**Table of effective electron mass, mean nearest-neighbour distance and band gap for crystals of space group I-4 that contain tellurium**

Consider 11 crystals of space group I-4 that contain tellurium. For each of them, effective electron mass, mean nearest-neighbour distance and band gap were calculated with r2SCAN, using VASP, and the results are collected in the table.

| crystal | electron mass (mₑ) | mean nearest-neighbour distance (Å) | band gap (eV) |
|---|---|---|---|
| In2HgTe4 | 0.101 | 2.825 | 0.9 |
| AlGaAg2Te4 | 0.114 | 2.675 | 1.1 |
| AlCdAgHgTe4 | 0.088 | 2.709 | 0.9 |
| Sr2WTeO8 | 1.021 | 1.941 | 3.7 |
| Ca2WTeO8 | 1.170 | 1.920 | 3.6 |
| Mg4HgTe5 | 0.216 | 2.799 | 2.2 |
| WPb2TeO8 | 1.379 | 1.949 | 2.9 |
| Ba2WTeO8 | 0.963 | 1.965 | 3.8 |
| AlInCu2Te4 | 0.108 | 2.619 | 1.0 |
| CsLiTeO4 | 0.722 | 2.019 | 3.7 |
| Zn5Te4Se | 0.113 | 2.557 | 1.8 |

Next, set mean nearest-neighbour distance against effective electron mass. On the whole, the crystals with a larger mean nearest-neighbour distance are those with a smaller effective electron mass. Compare Mg4HgTe5 with AlInCu2Te4. With 2.799 Å against 2.619 Å, Mg4HgTe5 has the larger mean nearest-neighbour distance, and still its effective electron mass is larger: 0.216 mₑ against 0.108 mₑ. Consider the series Ca2WTeO8 1.170 mₑ, Sr2WTeO8 1.021 mₑ, Ba2WTeO8 0.963 mₑ. One element is replaced by the next heavier member of its group each time, and each step lowers the effective electron mass. Of all entries, WPb2TeO8 shows the largest effective electron mass (1.379 mₑ), while AlCdAgHgTe4 shows the smallest (0.088 mₑ). Among the crystals, 5 contain oxygen. Their mean effective electron mass is 1.051 mₑ, while that of the others is 0.123 mₑ.